We have now calculated the defect formation energy, maximum gap near the Fermi level and maximum shift of a host atom for 12 point defects in crystals that contain indium, using PBE in VASP, and the results are collected in the table.

```
crystal      crystal structure                                                defect  defect formation energy (eV)  max. gap near the Fermi level (eV)  max. shift of a host atom (Å)
Al2GaInN4               P222_1     Ga-on-Al antisite (site 2 of 2), cell of 32 atoms                         1.874                                 1.7                           0.06
Al2GaInP4                P-42m                     Li interstitial, cell of 33 atoms                         0.449                                 1.5                           0.09
Ga5InN6                   P3m1             N vacancy (site 2 of 6), cell of 35 atoms                         3.322                                 0.8                           0.10
Sc3In2N5                  R-3m                          In vacancy, cell of 29 atoms                         4.470                                 1.6                           0.13
AlInCu2O4                P-3m1                   Al-on-In antisite, cell of 32 atoms                        -4.097                                 0.8                           0.20
GaInCdO4                  Imma                          In vacancy, cell of 27 atoms                         7.974                                 0.9                           0.20
AlGaIn3N5                  R3m             N vacancy (site 3 of 5), cell of 29 atoms                         3.593                                 0.4                           0.26
ScAl2In3N6                P3m1     Al-on-In antisite (site 3 of 3), cell of 36 atoms                        -3.161                                 0.9                           0.27
InAlN2                  Pmc2_1                          Al vacancy, cell of 31 atoms                         8.976                                 0.8                           0.37
Al3Ga2InAs6                 Cm                      O interstitial, cell of 25 atoms                        -1.636                                 0.7                           0.47
AlIn2As2P                   Cm  As vacancy (next to 1 Al and 3 In), cell of 35 atoms                         2.613                                 0.5                           0.49
In2CdS4                 spinel                           S vacancy, cell of 27 atoms                         2.413                                 0.6                           1.27
```

On the whole, the maximum shift of a host atom goes down as the maximum gap near the Fermi level goes up, although some crystals may not fit the trend. A case that breaks the pattern is the O interstitial in Al3Ga2InAs6 next to the N vacancy in AlGaIn3N5. Its maximum gap near the Fermi level is larger, 0.7 eV compared with 0.4 eV, and still its maximum shift of a host atom is larger, 0.47 Å compared with 0.26 Å. The maximum shift of a host atom is largest for the S vacancy in In2CdS4 and smallest for the Ga-on-Al antisite in Al2GaInN4, with values of 1.27 Å and 0.06 Å.

For these defects, which are neutral, the energies assume atoms are exchanged with the pure elements.